# Effective electron mass and effective hole mass of single layers

For 11 single layers, we calculated the effective electron mass and effective hole mass with PBE in FLEUR MaX-R8.1, and the results are collected in the table below. Prior to these calculations, all structures were relaxed with PBEsol.

| crystal | electron mass (mₑ) | hole mass (mₑ) |
|---|---|---|
| Ge2PBr | 0.18 | 0.3 |
| GaIn3Te2Se2 | 0.19 | 0.2 |
| PbI2 | 0.26 | 1.1 |
| LaLuGeI2 | 0.28 | 0.4 |
| GaTe | 0.28 | 2.2 |
| SnIBr | 0.29 | 1.1 |
| HfSeS | 0.35 | 0.2 |
| SnO2 | 0.35 | 3.5 |
| ZrHfS4 | 0.41 | 0.2 |
| NaBiCl4 | 0.60 | 2.3 |
| SrIBr | 0.68 | 0.9 |

For these crystals, knowing the effective hole mass gives little indication of the effective electron mass. The effective electron mass ranges from 0.18 mₑ for Ge2PBr to 0.68 mₑ for SrIBr.